Calculations with r2SCAN+D4 in VASP supplied the volume per atom, band gap and density for the 10 crystals of two elements listed here. The mean atomic mass is included for reference. It depends only on the formula and not on any calculation.

```
crystal     structure  volume per atom (Å³)  band gap (eV)  density (g/cm³)  mean atomic mass (u)
RbBi2     cubic Laves                  36.9          0.000             7.55                   168
TeSe3            R-3c                  24.6          0.000             6.15                    91
CdSb             Pbca                  29.0          0.361             6.70                   117
InP          wurtzite                  25.5          1.168             4.75                    73
SiS2        CdI2 type                  18.3          1.739             2.79                    31
K2O      antifluorite                  21.3          2.283             2.44                    31
Si3N4           Fd-3m                   8.2          4.056             4.06                    20
NaI          P6_3/mmc                  40.4          4.209             3.08                    75
RbI         rock salt                  49.9          4.480             3.53                   106
RbBr        rock salt                  41.1          4.917             3.34                    83
```

- Among these crystals, RbI has the largest volume per atom, at 49.9 Å³, and Si3N4 the smallest, at 8.2 Å³.
- A larger volume per atom usually goes along with a higher mean atomic mass, although the pattern is not strict.
- The trend fails for RbBr against CdSb: RbBr leads in volume per atom (41.1 Å³ against 29.0 Å³), but its mean atomic mass is lower (83 u against 117 u).
- A mean volume per atom of 42.6 Å³ is found for the 3 entries that contain rubidium, compared with 23.9 Å³ for the rest.